## Table of computed bulk modulus and elastic constant C33 for crystals of space group P3m1

Listed below are 14 crystals of space group P3m1 together with their bulk modulus and elastic constant C33. These quantities were computed with PET-MAD-S 1.6, and the calculations were run in UPET.

```
crystal      bulk modulus (GPa)  C33 (GPa)
LiInTe2                      24       38.4
CdHg2Te2S                    43       70.9
MgCdHgSe3                    48       76.2
Mg2PBr                       51      104.3
In8Sb3As2P3                  53      106.1
Zn2Cd3HgS6                   62      111.3
GaIn2Sb2N                    57      112.0
AlGa4InP6                    77      173.1
Zr4Ge3Sn                     96      182.7
Ga2PN                       117      258.1
TaNbC2                      238      350.6
HfCuN2                      209      376.6
TaWGe                       179      392.4
TaNbN2                      238      619.5
```

As a rule, though with some deviations, the crystals whose elastic constant C33 is higher are also those whose bulk modulus is higher. A counterexample is provided by TaWGe and TaNbC2. With an elastic constant C33 of 392.4 GPa, TaWGe exceeds the 350.6 GPa of TaNbC2 in this respect, yet its bulk modulus is lower: 179 GPa, as opposed to 238 GPa for TaNbC2. The 3 crystals that contain tantalum have a mean bulk modulus of 218 GPa, while the remaining crystals have a mean of 76 GPa.